## Data set: band gap, electron affinity and ionisation energy of films with (11-20) faces

What follows is a table of band gap, electron affinity and ionisation energy for 13 films with (11-20) faces, computed with CP2K 2026.2 at the PBE+D4 level. Structural relaxation was done in a separate, earlier step with PBE, and the values here were computed on the resulting structures.

```
crystal             crystal structure                   film  band gap (eV)  electron affinity (eV)  ionisation energy (eV)
TeO3(11-20)                      R-3c                  5.1 Å           0.78                    7.95                    8.73
Al4GaP5(11-20)                    R3m                  5.8 Å           0.44                    5.29                    5.73
AlGa3SbAs3(11-20)                P3m1                  6.2 Å           0.64                    4.37                    5.01
GaBPN(11-20)                      R3m                  8.0 Å           0.86                    4.31                    5.17
AlGaPN(11-20)                     R3m                  3.5 Å           0.74                    4.13                    4.87
ZnHgTeSe(11-20)                   R3m                  8.8 Å           1.08                    4.05                    5.13
Al8SbAs4P2N(11-20)                  –  8 Å, N at the surface           1.24                    4.01                    5.26
Ga2SbP(11-20)                     R3m                  8.3 Å           0.92                    3.93                    4.85
AlGa2As3(11-20)                  P3m1                  8.1 Å           1.14                    3.83                    4.97
NaAuTe(11-20)                P6_3/mmc                  7.1 Å           1.39                    3.60                    4.99
GaCuAsBr(11-20)                   R3m                  4.1 Å           1.72                    3.53                    5.25
BaCd2Sb2(11-20)                 P-3m1                  4.9 Å           1.13                    3.00                    4.14
LuAlO3(11-20)                     R3c                  5.2 Å           3.33                    2.64                    5.96
```

The band gap is largest for LuAlO3(11-20), with 3.33 eV, and smallest for Al4GaP5(11-20), with 0.44 eV. A larger electron affinity mostly goes together with a smaller band gap in this set, with some exceptions. An example that runs the other way is TeO3(11-20), whose electron affinity of 7.95 eV is larger than the 4.37 eV of AlGa3SbAs3(11-20), while its band gap, 0.78 eV, is larger than the 0.64 eV found for AlGa3SbAs3(11-20).